## Point defects in crystals that contain tin: outward shift of the neighbours, maximum gap near the Fermi level, defect formation energy and maximum shift of a host atom

The following 7 point defects in crystals that contain tin were calculated with PBE+D3(BJ) in CP2K, and the table reports their outward shift of the neighbours, maximum gap near the Fermi level, defect formation energy and maximum shift of a host atom.

```
crystal    crystal structure                                                                defect  mean outward shift of neighbours (Å)  max. gap near the Fermi level (eV)  defect formation energy (eV)  max. shift of a host atom (Å)
Si2GeSnO8               Cmmm                   O vacancy (next to 1 Ge and 2 Si), cell of 23 atoms                                 -0.16                                2.69                           4.1                            0.8
Si3SnC4                P-43m                                    Si-on-C antisite, cell of 32 atoms                                  0.25                                0.89                           2.9                            0.3
Si5SnC6                 P3m1                                   Si-on-Sn antisite, cell of 48 atoms                                 -0.20                                1.28                          -3.8                            0.2
GeSnO4                  Cmmm                   O vacancy (next to 1 Ge and 2 Sn), cell of 23 atoms                                 -0.10                                1.34                           3.5                            0.2
RbKSn2O3                R-3m  Rb vacancy, +1% biaxial strain in the (0001) plane, cell of 27 atoms                                  0.15                                1.32                           2.9                            0.1
Sn4Se3S5                  Cm                      S-on-Se antisite (site 2 of 2), cell of 24 atoms                                 -0.01                                0.54                          -0.2                            0.0
SnSeS                   Imma                                    Se-on-S antisite, cell of 24 atoms                                  0.02                                0.23                           0.3                            0.0
```

Of all entries, the O vacancy in Si2GeSnO8 shows the highest defect formation energy (4.1 eV). At the other end stands the Si-on-Sn antisite in Si5SnC6, with -3.8 eV. Taken as a whole, the entries with a higher defect formation energy also show a larger maximum gap near the Fermi level in most cases. The Se-on-S antisite in SnSeS and the Si-on-Sn antisite in Si5SnC6 run counter to this tendency. The Se-on-S antisite in SnSeS has the higher defect formation energy of the two, 0.3 eV against -3.8 eV, but a smaller maximum gap near the Fermi level, 0.23 eV against 1.28 eV. Splitting the table by whether the crystals contain oxygen gives mean defect formation energies of 3.5 eV for those 3 and -0.2 eV for the rest. The energies listed are those of neutral defects, taking the pure elements as the source and sink of the exchanged atoms.